## Computed values of maximum gap near the Fermi level, distance to the site's neighbours and substitution energy for tin-doped crystals

This table records the maximum gap near the Fermi level, distance to the site's neighbours and substitution energy calculated for 9 tin-doped crystals. VASP 6.6.1 was used with PBE+D3(BJ) throughout.

```
crystal      crystal structure                      defect  max. gap near the Fermi level (eV)  mean distance to neighbours (Å)  substitution energy (eV)
Al3InO6                     R3  Sn-doped, cell of 40 atoms                                3.07                           2.0875                       6.2
GaInS2                     R3m  Sn-doped, cell of 28 atoms                                0.47                           2.7000                       1.4
GaIn3S4                   P3m1  Sn-doped, cell of 32 atoms                                0.51                           2.6693                       1.2
Pd3P2S8                  P-3m1  Sn-doped, cell of 26 atoms                                1.15                           2.4442                       1.1
BiSBr                     Pnma  Sn-doped, cell of 24 atoms                                1.17                           2.7471                       0.7
LiInI2Br2                 P2/m  Sn-doped, cell of 24 atoms                                1.35                           2.9250                       0.6
Bi2Sb2Te3S3                R3m  Sn-doped, cell of 30 atoms                                0.35                           2.8226                       0.2
SbBr3                      R-3  Sn-doped, cell of 32 atoms                                1.53                           2.8100                      -0.1
Sb2TeSeS                   R3m  Sn-doped, cell of 35 atoms                                0.49                           2.7226                      -0.2
```

- Of the crystals in the table, Sn-doped LiInI2Br2 had the largest distance to the site's neighbours, at 2.9250 Å, and Sn-doped Al3InO6 the smallest, at 2.0875 Å.
- Where the substitution energy was higher, the distance to the site's neighbours was usually smaller.
- The tendency did not hold for Sn-doped LiInI2Br2 and Sn-doped Sb2TeSeS. Sn-doped LiInI2Br2 had a substitution energy of 0.6 eV and a distance to the site's neighbours of 2.9250 Å, while Sn-doped Sb2TeSeS had -0.2 eV and 2.7226 Å, so the higher substitution energy came with the larger distance to the site's neighbours.
- Averaged over the 3 crystals that contain bromine, the distance to the site's neighbours was 2.8274 Å. For the rest it was 2.5744 Å.